### Crystals that contain antimony: minimum direct gaps

The numbers below are calculated, not measured. They give minimum direct gaps for 10 crystals that contain antimony, from PBE0@PBE runs in GPAW 26.7.0. I didn't relax the structures with the method used here. They had been relaxed with PBEsol beforehand. The mean atomic mass column comes straight from the formula, not from the calculations.

\begin{tabular}{lrrr}
\hline
crystal & structure & minimum direct gap (eV) & mean atomic mass (u) \\
\hline
NaSbF6 & Fm-3m & 8.2 & 32.3 \\
Li7SbO6 & R3 & 6.3 & 19.0 \\
K3Sb2Cl9 & P321 & 4.0 & 48.6 \\
AlIn4SbP4 & I-4 & 2.2 & 73.2 \\
Al2InSb3 & I-4m2 & 2.1 & 89.0 \\
Al2SbP & P-4m2 & 1.9 & 51.7 \\
InBSbP & P3m1 & 1.8 & 69.6 \\
AlGa2Sb3 & I-4m2 & 1.6 & 88.6 \\
Ba2AgSb & Heusler & 1.3 & 126.1 \\
Ba3SbAs & Pm-3m & 1.3 & 121.7 \\
\hline
\end{tabular}

Crystals with a higher mean atomic mass mostly have a smaller minimum direct gap. It's a tendency, not a rule. It doesn't hold for every pair. AlIn4SbP4 has a mean atomic mass of 73.2 u and Al2SbP one of 51.7 u. Still, the minimum direct gap of AlIn4SbP4 (2.2 eV) is larger than that of Al2SbP (1.9 eV).